## How point defects in crystals that contain molybdenum differ in outward shift of the neighbours, density of states near the Fermi level and defect formation energy

Here are 10 point defects in crystals that contain molybdenum, with their outward shift of the neighbours, density of states near the Fermi level and defect formation energy as calculated with r2SCAN using the unnamed plane-wave code.

| crystal | crystal structure | defect | mean outward shift of neighbours (Å) | DOS within 0.4 eV of the Fermi level (states/eV per atom) | defect formation energy (eV) |
|---|---|---|---|---|---|
| NbWMo | P3m1 | Mo-on-Nb antisite, cell of 27 atoms | -0.020 | 0.5 | 0.09 |
| Ti3MoSi4 | Pmmm | Ti vacancy (site 3 of 3), −1.5% biaxial strain in the (010) plane, cell of 31 atoms | -0.065 | 0.5 | 2.05 |
| Al5Mo | R-3c | Al vacancy (next to 9 Al and 3 Mo), cell of 47 atoms | -0.043 | 0.2 | 1.36 |
| RhMo | R-3m | Rh-on-Mo antisite, −1% biaxial strain in the (0001) plane, cell of 32 atoms | -0.013 | 0.9 | -0.60 |
| TaMoC2 | P-6m2 | Mo vacancy, cell of 35 atoms | 0.176 | 0.4 | 5.69 |
| V2Mo8Si3Ge3 | C2 | Mo vacancy (9-fold site), cell of 31 atoms | -0.054 | 0.6 | 1.56 |
| TiMo | Cmmm | Ti vacancy, cell of 31 atoms | -0.040 | 1.0 | 2.78 |
| Ta2WMoP4 | Amm2 | Ta vacancy (site 2 of 2), cell of 23 atoms | -0.069 | 0.3 | 3.48 |
| Ti2MoSi2 | P4/mbm | Ti-on-Mo antisite, cell of 40 atoms | 0.004 | 0.4 | -0.37 |
| HfMoN2 | P-6m2 | Hf vacancy, cell of 31 atoms | -0.008 | 0.5 | 3.24 |

Whatever connection there may be between defect formation energy and outward shift of the neighbours, it does not show up in these numbers. The Mo vacancy in TaMoC2 tops the list for outward shift of the neighbours with 0.176 Å, while the Ta vacancy in Ta2WMoP4 comes last with -0.069 Å.

The defects are taken as neutral, with energies for atoms exchanged with the pure elements.